The table below lists the maximum shift of a host atom and outward shift of the neighbours of 13 point defects in crystals that contain tin, which we calculate with GFN1-xTB in tblite 0.8.0.

\begin{tabular}{lrrrr}
\hline
crystal & crystal structure & defect & max. shift of a host atom (Å) & mean outward shift of neighbours (Å) \\
\hline
SiGe3Sn2 & P3m1 & Sn-on-Si antisite, cell of 24 atoms & 0.247 & 0.181 \\
SiGeSn2 & P-4m2 & Sn-on-Ge antisite, +0.5\% biaxial strain in the (001) plane, cell of 32 atoms & 0.147 & 0.147 \\
Si5Ge6Sn & Cm & Sn-on-Ge antisite (site 5 of 6), cell of 36 atoms & 0.162 & 0.148 \\
Si4GeSn & Imm2 & Si vacancy (next to 2 Si and 2 Sn), cell of 29 atoms & 1.751 & -0.476 \\
Si4Ge3Sn & P3m1 & Ge vacancy (site 2 of 3), cell of 31 atoms & 0.195 & -0.139 \\
GeSn3 & P-4m2 & Sn-on-Ge antisite, −1.6\% biaxial strain in the (001) plane, cell of 32 atoms & 0.161 & 0.159 \\
SiSn & wurtzite & Si-on-Sn antisite, cell of 36 atoms & 0.263 & -0.217 \\
Si3Sn & P-4m2 & Sn vacancy, +1.6\% biaxial strain in the (001) plane, cell of 31 atoms & 0.668 & -0.504 \\
Si2GeSn & Cm & Si-on-Sn antisite (site 2 of 3), cell of 36 atoms & 0.281 & -0.203 \\
Si4Ge5Sn2C & Cm & Ge vacancy (site 2 of 5), cell of 23 atoms & 1.606 & -0.490 \\
Si3Ge4Sn & Cm & Si-on-Ge antisite (site 2 of 4), cell of 32 atoms & 0.048 & -0.037 \\
Si3Ge3Sn & Imm2 & Sn vacancy (next to 2 Ge and 2 Si), cell of 27 atoms & 0.276 & -0.228 \\
Si4Ge3Sn3 & R3m & Ge vacancy (next to 1 Ge and 3 Sn), cell of 29 atoms & 0.688 & -0.567 \\
\hline
\end{tabular}

The table shows a tendency for outward shift of the neighbours to fall where maximum shift of a host atom rises. One departure is seen for the Sn-on-Si antisite in SiGe3Sn2, whose maximum shift of a host atom of 0.247 Å is larger than the 0.048 Å of the Si-on-Ge antisite in Si3Ge4Sn, while its outward shift of the neighbours of 0.181 Å is larger than the -0.037 Å of the Si-on-Ge antisite in Si3Ge4Sn.

The Si vacancy in Si4GeSn and the Sn vacancy in Si3Sn likewise go against it. With 1.751 Å, the Si vacancy in Si4GeSn has a larger maximum shift of a host atom than the Sn vacancy in Si3Sn with 0.668 Å, yet the outward shift of the neighbours of the Si vacancy in Si4GeSn (-0.476 Å) is larger than that of the Sn vacancy in Si3Sn (-0.504 Å). For maximum shift of a host atom, the values run between 0.048 Å for the Si-on-Ge antisite in Si3Ge4Sn and 1.751 Å for the Si vacancy in Si4GeSn.